Here you find 14 crystals of 5 elements, each with its maximum zone-centre phonon frequency without LO shift and Young's modulus. These numbers come from PBEsol calculations run in the unnamed plane-wave code.

```
crystal        structure  max. phonon at Γ, no LO shift (cm⁻¹)  Young's modulus (GPa)
ZnAg2GeTe2Se2         P1                                   244                   46.9
ZnCu2PbSe2S2        Fmm2                                   295                   59.0
ZnAg2SnSe3S           Cm                                   303                   45.4
Ti2Al2Cu2PdPt      P-4m2                                   319                  125.8
CdCu2SiSe2S2        Fmm2                                   457                   74.2
CdCuAgSiS4           I-4                                   492                   64.9
YMgGaSnN4             Pm                                   646                  119.4
SrZrTiPbO6          Pmm2                                   785                  105.1
Sr2MnInO5F          Pmmm                                   841                  183.7
BaSrHfTiO6        P4/nmm                                   885                  271.3
Sr2CaGa3Ge3H3         R3                                  1158                  101.0
Sr2CaGa3Sn3H3         R3                                  1217                   80.4
BaScBO3F2          P-62c                                  1245                   83.5
Ag2H6SeSO10           P1                                  3168                   22.5
```

If you sort the crystals by maximum zone-centre phonon frequency without LO shift, the Young's modulus does not rise or fall in any clear pattern. Averaged over the 3 crystals that contain hydrogen, the maximum zone-centre phonon frequency without LO shift is 1848 cm⁻¹. For the remaining crystals the mean is 592 cm⁻¹.